Calculated minimum direct gaps of crystals that contain germanium

The minimum direct gaps reported here for 14 crystals that contain germanium are calculated values. They were obtained with GPAW 26.7.0 with local orbitals, using PBEsol. The structures used here were obtained from a previous relaxation with PBE. The column for the mean atomic mass contains no calculated results, since this quantity is determined by the formula.

```
crystal           mean atomic mass (u)  minimum direct gap (eV)
Ge2TeSe (R-3m)                   87.96                    0.255
Hf2GeO6 (Immm)                   58.40                    0.895
SiGe (Cm)                        50.36                    0.876
Ge2CSO (Cc)                      41.07                    1.625
TiGe2SnO6 (R3m)                  40.78                    1.711
HfSiGe2O8 (P-1)                  39.99                    1.882
Zr2GeO6 (C222)                   39.01                    4.591
SiGeSn2O8 (Cmmm)                 38.84                    0.800
SiGe2SnO8 (P-1)                  35.00                    1.178
ZrSiGe2O8 (P-1)                  32.71                    1.828
Ti2GeO6 (C222)                   29.37                    3.523
Si2GeC3 (P6_3mc)                 27.47                    3.197
Si2GeO6 (C222)                   24.98                    4.509
Si5GeN8 (Pm)                     23.22                    4.003
```

With 4.591 eV, Zr2GeO6 has the largest minimum direct gap of all crystals in the table, whereas the minimum direct gap of Ge2TeSe is smallest, at 0.255 eV. Where the minimum direct gap is larger, the mean atomic mass is mostly lower. This trend is not followed by Ge2CSO and SiGeSn2O8. For Ge2CSO, the minimum direct gap is 1.625 eV and the mean atomic mass is 41.07 u, while for SiGeSn2O8 they are 0.800 eV and 38.84 u. Thus the minimum direct gap of Ge2CSO is larger, but its mean atomic mass is higher.